Table: formation energy, effective hole mass, mean nearest-neighbour distance and effective electron mass of crystals that contain lithium

The following table covers 12 crystals that contain lithium. It shows their calculated formation energy, effective hole mass, mean nearest-neighbour distance and effective electron mass, obtained with LDA in SIESTA.

```
crystal     structure  formation energy (eV/atom)  hole mass (mₑ)  mean nearest-neighbour distance (Å)  electron mass (mₑ)
LiHO           P4/nmm                      -1.818            1.61                                 1.30                 0.7
LiYNCl            R3m                      -2.079            1.56                                 2.36                 0.7
Li3TaNb2O9         Cm                      -2.915            1.55                                 1.91                 1.0
LiGe2N3        Cmc2_1                      -0.750            0.81                                 1.86                 0.3
NaLi7Se4        P-43m                      -1.282            0.61                                 2.57                 0.4
Li5GaTeN2      P4/mmm                      -0.686            0.56                                 2.08                 0.2
NaLi5As2         P3m1                      -0.711            0.49                                 2.56                 0.3
Li3Sb        P6_3/mmc                      -0.680            0.47                                 2.65                 0.3
LiTlI2         P4/mmm                      -1.147            0.46                                 3.37                 0.5
NaLi5Sb2         P3m1                      -0.632            0.45                                 2.72                 0.3
NaLiTe         P4/nmm                      -1.046            0.44                                 2.86                 0.4
NaLi5Bi2         P3m1                      -0.544            0.22                                 2.78                 0.3
```

For most crystals here, the formation energy and the effective electron mass change in opposite directions. A higher formation energy usually comes with a smaller effective electron mass. NaLi5Bi2 and Li5GaTeN2 go against this tendency. NaLi5Bi2 has the higher formation energy of the two (-0.544 eV/atom and -0.686 eV/atom), but its effective electron mass of 0.3 mₑ is larger than that of Li5GaTeN2, which is 0.2 mₑ. In NaLi5As2 -0.711 eV/atom, NaLi5Sb2 -0.632 eV/atom, NaLi5Bi2 -0.544 eV/atom, a single element is swapped for the next member of its group. With each swap the formation energy goes up. The formation energy is highest for NaLi5Bi2 (-0.544 eV/atom) and lowest for Li3TaNb2O9 (-2.915 eV/atom).